## Crystals that contain palladium, calculated mean nearest-neighbour distance and density

The table below lists the mean nearest-neighbour distance and density of 21 crystals that contain palladium, all calculated with PBEsol in VASP 6.6.1.

```
crystal	structure	mean nearest-neighbour distance (Å)	density (g/cm³)
Pd3Sn4	R-3m	2.699	9.070
SrPd2AsP	I4mm	2.584	7.387
PdPt3	Cmmm	2.753	19.328
ScTaPd6	P4/mmm	2.745	11.877
TaPd3	I4/mmm	2.739	13.912
Ba2Pd4Sb2PN	P4mm	2.524	7.597
AuPd2Bi	Heusler	2.845	14.498
SrPd2O6	P-31m	2.014	5.354
Pd2TeS3	Pc	2.271	6.173
Cd7Pd	Pmm2	2.924	9.469
Mn3Ni2Pd	P2/m	2.501	8.431
PdTe	zinc blende	2.574	7.401
Ni6PdPt	Pmm2	2.487	11.700
Fe3CoPd3	I4mm	2.525	10.127
MnFe3CoPd3	P-4m2	2.561	9.672
PdPt3Te7Se	P1	2.665	9.931
Cd3Pd3Sb2	Pm	2.740	9.726
PdPtI4	Pc	2.602	7.167
NiPd2RuSi4	Pm	2.370	7.464
Ni3PdSi3Ge	Pm	2.318	7.093
CoNiPd2Si4	P4mm	2.363	7.293
```

The mean nearest-neighbour distance is largest for Cd7Pd (2.924 Å) and smallest for SrPd2O6 (2.014 Å). By and large, the density rises with the mean nearest-neighbour distance. Crystals whose mean nearest-neighbour distance is larger tend to have a density that is higher.

PdPtI4 goes against this: its mean nearest-neighbour distance is larger than that of Ni6PdPt (2.602 Å against 2.487 Å), yet its density is lower (7.167 g/cm³ against 11.700 g/cm³). Pd3Sn4 and Fe3CoPd3 also break the pattern. Although Pd3Sn4 has a larger mean nearest-neighbour distance than Fe3CoPd3 (2.699 Å and 2.525 Å respectively), its density is lower: 9.070 g/cm³, compared with 10.127 g/cm³.